All values in the table are calculated. They cover the minimum direct gap, mean nearest-neighbour distance, electron affinity and ionisation energy of 13 films with (100) faces that contain sulfur and come from r2SCAN+rVV10 runs in the unnamed code.

<table>
<tr><th>crystal</th><th>crystal structure</th><th>film</th><th>minimum direct gap (eV)</th><th>mean nearest-neighbour distance (Å)</th><th>electron affinity (eV)</th><th>ionisation energy (eV)</th></tr>
<tr><td>CdSO4(100)</td><td>Pmn2_1</td><td>13.0 Å</td><td>4.1</td><td>1.60</td><td>4.308</td><td>7.916</td></tr>
<tr><td>Mg2AlAgS4(100)</td><td>I-42m</td><td>14.2 Å</td><td>2.1</td><td>2.31</td><td>4.545</td><td>6.521</td></tr>
<tr><td>InTlS2(100)</td><td>I4/mcm</td><td>7.7 Å</td><td>1.7</td><td>2.67</td><td>4.633</td><td>6.294</td></tr>
<tr><td>Li3PS4(100)</td><td>I-42m</td><td>8.3 Å</td><td>2.4</td><td>2.15</td><td>3.559</td><td>5.969</td></tr>
<tr><td>InAgS2(100)</td><td>Pna2_1</td><td>10.5 Å</td><td>1.2</td><td>2.44</td><td>4.758</td><td>5.933</td></tr>
<tr><td>GaAg2BS4(100)</td><td>I-4</td><td>13.7 Å</td><td>1.7</td><td>2.12</td><td>4.441</td><td>5.922</td></tr>
<tr><td>AlCu2BS4(100)</td><td>I-4</td><td>10.1 Å</td><td>1.2</td><td>2.03</td><td>4.754</td><td>5.793</td></tr>
<tr><td>Bi2SO2(100)</td><td>Pnnm</td><td>3.8 Å</td><td>2.0</td><td>2.24</td><td>3.139</td><td>5.143</td></tr>
<tr><td>Cu2GeTeS2(100)</td><td>Imm2</td><td>7.8 Å</td><td>0.5</td><td>2.28</td><td>4.672</td><td>5.123</td></tr>
<tr><td>CuSbS2(100)</td><td>Pnma</td><td>6.0 Å</td><td>0.3</td><td>2.36</td><td>4.799</td><td>5.063</td></tr>
<tr><td>Cu2GeSe2S(100)</td><td>Cmc2_1</td><td>17.3 Å</td><td>0.6</td><td>2.28</td><td>4.351</td><td>4.932</td></tr>
<tr><td>Zn4TeSe2S(100)</td><td>I-42m</td><td>14.2 Å</td><td>1.1</td><td>2.35</td><td>3.830</td><td>4.830</td></tr>
<tr><td>Pb7SeS6(100)</td><td>C2/m</td><td>8.6 Å</td><td>0.9</td><td>2.72</td><td>3.915</td><td>4.797</td></tr>
</table>

In most cases a crystal with a higher ionisation energy also has a larger minimum direct gap. The tendency does not hold for InAgS2(100) against Bi2SO2(100): the ionisation energy is higher for InAgS2(100) (5.933 eV against 5.143 eV), whereas its minimum direct gap is smaller (1.2 eV against 2.0 eV). Cu2GeTeS2(100) and Zn4TeSe2S(100) are a further exception: Cu2GeTeS2(100) has the higher ionisation energy (5.123 eV against 4.830 eV), yet its minimum direct gap is smaller (0.5 eV against 1.1 eV). The ionisation energy hardly separates Bi2SO2(100) (5.143 eV) from CuSbS2(100) (5.063 eV), yet their minimum direct gaps are 2.0 eV and 0.3 eV.